**Films that contain potassium: surface energy and mean nearest-neighbour distance**

Below are 14 films that contain potassium. The surface energy and mean nearest-neighbour distance shown for them are SevenNet-0 results from SevenNet.

```
crystal           crystal structure    film  surface energy (J/m²)  mean nearest-neighbour distance (Å)
KCl(110)                  rock salt  20.3 Å                    0.3                               3.1410
KNaSe(110)             half-Heusler  10.3 Å                    0.2                               3.0030
KBiS2(110)                   P4/mmm   8.9 Å                    0.0                               2.8538
KIn2AgSe2(11-20)              P-3m1   4.1 Å                    0.2                               2.7683
K2MgCl4(100)                 I4/mmm  12.3 Å                    0.2                               2.6858
K2O(0001)                       P-3   9.1 Å                   −0.1                               2.6497
KMnP(100)                    P4/nmm   7.6 Å                    0.6                               2.5509
KNi2Se2(100)                 I4/mmm   7.7 Å                    0.1                               2.5245
KCo2SbAs(100)                  I4mm   3.8 Å                    0.8                               2.4850
K3PtO2(100)                P4_2/mnm   9.4 Å                    0.3                               2.2462
KLaHf2O6(100)                 I-42m   5.7 Å                    0.8                               2.1059
KLaTiO4(100)                 P4/nmm   5.7 Å                    0.8                               2.1027
KAlMo2O8(10-10)               P-3m1   4.9 Å                    1.7                               1.8363
KLaC2O6(100)                 Pmn2_1   5.1 Å                    0.6                               1.5256
```

Now compare the surface energy with the mean nearest-neighbour distance. Crystals whose surface energy is higher mostly have a smaller mean nearest-neighbour distance. This is a tendency, not a strict rule. Compare KCl(110) with K2O(0001). The surface energy is 0.3 J/m² for KCl(110) and −0.1 J/m² for K2O(0001). The mean nearest-neighbour distance is 3.1410 Å for KCl(110) and 2.6497 Å for K2O(0001). So here the trend breaks, since the mean nearest-neighbour distance of KCl(110) is larger. Likewise for KCo2SbAs(100) compared with KLaC2O6(100). The higher surface energy belongs to KCo2SbAs(100), with 0.8 J/m² against 0.6 J/m². Its mean nearest-neighbour distance should then follow the tendency. Instead it is larger, with 2.4850 Å against 1.5256 Å for KLaC2O6(100).